Table of volume per atom, formation energy and band gap for crystals of space group P3m1

Using SIESTA 5.4.2 with PBEsol, the volume per atom, formation energy and band gap were computed for 7 crystals of space group P3m1. The table below summarises the results. The mean atomic mass given in the table was not a result of the calculations but followed from the chemical formula. With PBEsol, band gaps generally come out smaller than those found by measurement. Whether every one of these crystals could be synthesised was not addressed by the calculations. Some were known only as hypothetical structures.

```
crystal     mean atomic mass (u)  volume per atom (Å³)  formation energy (eV/atom)  band gap (eV)
Ag2AuSn                    132.9                19.000                      0.0680           0.00
MnFe2Co                     56.4                 9.967                      0.0056           0.00
AgSbSe2                     96.9                29.662                     −0.0084           0.44
BeCdTeSe                    82.0                25.171                     −0.2387           0.54
CdSn2Te2Se                 114.0                28.496                     −0.3473           0.00
GaInB2N4                    32.8                 9.527                     −0.4149           0.58
MgPbS2                      73.9                28.340                     −0.8583           1.07
```

Crystals with a higher formation energy tended to have a smaller band gap. One exception was AgSbSe2, whose formation energy of −0.0084 eV/atom was higher than the −0.3473 eV/atom of CdSn2Te2Se, while its band gap, 0.44 eV, was larger than that of CdSn2Te2Se, 0.00 eV.